Point defects in crystals that contain indium: calculated maximum shift of a host atom and outward shift of the neighbours

The table contains 16 point defects in crystals that contain indium. For each crystal it shows the maximum shift of a host atom and outward shift of the neighbours, calculated with SevenNet-0 in SevenNet.

| crystal | crystal structure | defect | max. shift of a host atom (Å) | mean outward shift of neighbours (Å) |
|---|---|---|---|---|
| In4As3P | P-43m | P vacancy, cell of 31 atoms | 0.4 | −0.396 |
| Al3Ga4InSb6As2 | Pm | Al vacancy (next to 2 As and 2 Sb), cell of 31 atoms | 0.3 | −0.170 |
| Ga2In3As5 | Cm | Ga-on-In antisite (site 3 of 3), cell of 30 atoms | 0.1 | −0.135 |
| LaIn3 | Cu3Au type | La vacancy, cell of 31 atoms | 0.1 | −0.108 |
| Al3GaIn2N6 | P3m1 | N vacancy (site 6 of 6), cell of 35 atoms | 0.2 | −0.087 |
| Ga3InN4 | P3m1 | N vacancy (site 3 of 4), cell of 31 atoms | 0.2 | −0.069 |
| ScInN2 | R-3m | Sc-on-In antisite, cell of 32 atoms | 0.1 | −0.034 |
| ZnIn2O4 | spinel | Zn-on-In antisite, cell of 28 atoms | 0.1 | −0.028 |
| GaIn3Sb3As | Pmm2 | In-on-Sb antisite (site 2 of 3), cell of 32 atoms | 0.1 | −0.015 |
| Ti6AlInC2 | P4/mmm | Ti vacancy (site 2 of 3), cell of 29 atoms | 0.1 | −0.008 |
| ScInO3 | R3m | O vacancy (site 1 of 3), cell of 34 atoms | 0.1 | 0.073 |
| GaIn2As2P | Imm2 | As-on-P antisite, cell of 30 atoms | 0.1 | 0.077 |
| ScAlIn2O6 | P-6m2 | Sc vacancy, cell of 39 atoms | 0.3 | 0.079 |
| In4TeSeS2 | – | Te-on-S antisite (site 1 of 2), sheet, cell of 32 atoms | 0.2 | 0.148 |
| In4AsP3 | R3m | In-on-P antisite (site 1 of 3), cell of 32 atoms | 0.2 | 0.161 |
| AlInO3 | C2/m | In-on-Al antisite, cell of 30 atoms | 0.3 | 0.237 |

In this table, the maximum shift of a host atom and the outward shift of the neighbours show no clear relation. Among these crystals, the outward shift of the neighbours ranges from −0.396 Å for the P vacancy in In4As3P to 0.237 Å for the In-on-Al antisite in AlInO3. If we take the 4 crystals that contain oxygen, their average outward shift of the neighbours is 0.090 Å. The remaining crystals average −0.053 Å.